**Table of elastic constant C33 and volume per atom: crystals that contain nickel**

This table holds the elastic constant C33 and volume per atom of 10 crystals that contain nickel, calculated with EAM in LAMMPS 22 Jul 2025.

| crystal | C33 (GPa) | volume per atom (Å³) |
|---|---|---|
| Fe2Co2Ni3 (I4mm) | 191 | 11.17 |
| NiPd (P4/nmm) | 187 | 13.03 |
| Co2Ni2PdPt (P3m1) | 276 | 12.38 |
| CoNiPt (P3m1) | 281 | 12.21 |
| Fe2CoNi (P4mm) | 168 | 11.37 |
| FeCo2Ni (P-6m2) | 306 | 11.15 |
| Fe4Ni (I4/mmm) | 224 | 11.44 |
| CoNi2Pd (I-4m2) | 205 | 12.11 |
| Co9Ni2Pt (P4/mmm) | 219 | 11.33 |
| NiCu2Pt (R3m) | 241 | 12.19 |

I get the highest elastic constant C33 for FeCo2Ni, at 306 GPa, and the lowest elastic constant C33 for Fe2CoNi, at 168 GPa. The volume per atom and the elastic constant C33 do not appear to be related in any clear way here. For Fe2CoNi I get a volume per atom of 11.37 Å³ and for Fe4Ni one of 11.44 Å³, so nearly the same. Their elastic constants C33, 168 GPa and 224 GPa, are clearly apart.